# Results for chromium-doped crystals that contain oxygen, gap between filled and empty levels and change in volume per atom

Here are calculated values for 7 chromium-doped crystals that contain oxygen, covering gap between filled and empty levels and change in volume per atom, obtained with PBEsol using the unnamed code.

| crystal | crystal structure | defect | gap between filled and empty levels (eV) | change in volume (%) |
|---|---|---|---|---|
| Al2O3 | R-3c | Cr-doped, cell of 40 atoms | 2.632 | 0.8 |
| HfO2 | P4_2/nmc | Cr-doped, cell of 24 atoms | 1.644 | -2.2 |
| ZrSiO4 | I4_1/amd | Cr-doped, cell of 48 atoms | 1.026 | 1.0 |
| Ta2O5 | Cmmm | Cr-doped, cell of 28 atoms | 0.859 | -2.0 |
| SiO2 | P4_2/mnm | Cr-doped, cell of 48 atoms | 0.075 | 1.1 |
| TiNiO3 | R-3 | Cr-doped, cell of 40 atoms | 0.000 | 0.1 |
| Bi2SeO2 | I4/mmm | Cr-doped, cell of 25 atoms | 0.000 | -1.7 |

Looking at the change in volume per atom, the extremes are Cr-doped SiO2 at 1.1 % and Cr-doped HfO2 at -2.2 %. In this table the gap between filled and empty levels and the change in volume per atom show no clear relation to each other.